**Results for crystals that contain germanium: minimum direct gaps**

The table below lists the minimum direct gaps of 12 crystals that contain germanium, calculated with PBE0 in VASP 6.6.1. The geometries were taken from an earlier relaxation carried out with PBEsol. The mean atomic mass requires no calculation of the crystal, as it is fixed by the chemical formula.

```
crystal      structure  minimum direct gap (eV)  mean atomic mass (u)
Ge2TeSe           R-3m                    0.882                 87.96
Sc2GeTe2Se2       Imm2                    1.615                 82.24
Ca3GeSe4         Pm-3m                    1.984                 63.59
Si5Ge3            Pmm2                    1.822                 44.79
GeSnO4          I4_1md                    3.595                 42.56
ZrTiGe2O6         I4mm                    4.441                 38.03
MgZnGeO3          P3m1                    2.646                 35.05
GeO2              C2/c                    6.355                 34.88
GeO2          I4_1/amd                    5.625                 34.88
GeO2            P3_121                    6.142                 34.88
TiGe2O6             C2                    6.889                 32.12
TiGeO4           F-43m                    6.870                 30.75
```

No crystal in the table exceeds the minimum direct gap of TiGe2O6, which is 6.889 eV, and none falls below that of Ge2TeSe, which is 0.882 eV. Crystals with a higher mean atomic mass tend to have a smaller minimum direct gap, although the relation is not strict. The tendency does not hold for Ca3GeSe4 and Si5Ge3: with 63.59 u the mean atomic mass of Ca3GeSe4 is higher than the 44.79 u of Si5Ge3, while the minimum direct gap of Ca3GeSe4, 1.984 eV, is larger than that of Si5Ge3, 1.822 eV. For MgZnGeO3 and GeO2 (P3_121), the mean atomic mass values of 35.05 u and 34.88 u are nearly equal, whereas the minimum direct gap values of 2.646 eV and 6.142 eV are not. The mean minimum direct gap is 5.320 eV for the 8 crystals that contain oxygen and 1.576 eV for all other crystals in the table.